## Calculated elastic constant C13 and volume per atom for crystals that contain gold

For 9 crystals that contain gold, the elastic constant C13 and volume per atom were calculated at the MACE-MPA-0 level using MACE 0.3.16. The results are collected in the following table.

| crystal | structure | C13 (GPa) | volume per atom (Å³) |
|---|---|---|---|
| GaAuGeTe4 | I-4 | 22.61 | 31.92 |
| CuAuSn2 | P-3m1 | 52.04 | 21.63 |
| SrCu3AuSb2 | R3m | 45.63 | 20.68 |
| AgAuPdBi | R-3m | 70.71 | 19.98 |
| Cu2Ag2Au3Sn2 | P3m1 | 68.76 | 17.99 |
| Nb3Au4 | I4/mmm | 146.82 | 17.92 |
| FeAu4 | R-3m | 109.04 | 17.10 |
| YAuO2 | R-3m | 83.16 | 17.08 |
| Al3Ni2Au3 | P4mm | 109.80 | 15.02 |

The elastic constant C13 and the volume per atom tend to run in opposite directions: where the elastic constant C13 is higher, the volume per atom is usually smaller. An exception: Nb3Au4 has a higher elastic constant C13 than YAuO2 (146.82 GPa and 83.16 GPa), but the volume per atom of Nb3Au4, 17.92 Å³, is larger than that of YAuO2, 17.08 Å³. Averaged over the 3 crystals that contain copper, the elastic constant C13 is 55.48 GPa, compared with 90.36 GPa for the remaining crystals.